Crystals of space group P2/m: calculated maximum atomic spin moments

We compute the maximum atomic spin moments of 9 crystals of space group P2/m with LDA, using GPAW, and collect the results in the table below. We relax all crystal structures with rev-vdW-DF2 before these calculations. We obtain the mean atomic mass from the chemical formula, not from the calculations.

```
crystal    max. spin moment of an atom (μB)  mean atomic mass (u)
MnCdCl4                                 4.3                 51.52
MnZnBr4                                 4.3                 73.32
FeCuI4                                  3.3                104.50
Mn2TeSeS2                               2.7                 63.43
CrPt3Se8                                2.6                105.75
Zr2HfVSe8                               1.1                 86.97
NbFeTe4                                 1.0                109.86
NbFeSe4                                 0.8                 77.44
NbFeS4                                  0.8                 46.17
```

In this set, the maximum atomic spin moment does not follow the mean atomic mass in any evident way. For the 3 entries that contain niobium, the average maximum atomic spin moment comes to 0.9 μB, while the remaining entries average 3.0 μB.